# Calculation results for crystals that contain indium, mean nearest-neighbour distance, band gap and formation energy

The table lists the mean nearest-neighbour distance, band gap and formation energy of 9 crystals that contain indium. All values were calculated with r2SCAN in VASP.

\begin{tabular}{lrrrr}
\hline
crystal & structure & mean nearest-neighbour distance (Å) & band gap (eV) & formation energy (eV/atom) \\
\hline
Sc2GaInN4 & Pm & 2.037 & 2.0 & -1.12 \\
ScGa2InS6 & P-3m1 & 2.453 & 0.4 & -0.99 \\
AlGaIn2N4 & P-4m2 & 1.997 & 1.1 & -0.58 \\
Al4In2As5P & Pm & 2.460 & 1.6 & -0.55 \\
Li2LaIn & Heusler & 3.081 & 0.0 & -0.42 \\
GaInAsP & I-4m2 & 2.466 & 0.6 & -0.39 \\
InAuO & P4\_222 & 2.124 & 0.0 & -0.31 \\
AlInFe2Co4 & P4/nmm & 2.496 & 0.0 & -0.19 \\
In4Au4SnSb3 & Amm2 & 2.863 & 0.0 & -0.12 \\
\hline
\end{tabular}

Where the formation energy is higher, the band gap is mostly smaller. Check Al4In2As5P and ScGa2InS6 for yourself. Al4In2As5P has the higher formation energy (-0.55 eV/atom, against -0.99 eV/atom for ScGa2InS6), yet its band gap (1.6 eV) is larger than that of ScGa2InS6 (0.4 eV). The crystals that contain gallium number 4. They have a mean band gap of 1.0 eV. For the rest it is 0.3 eV.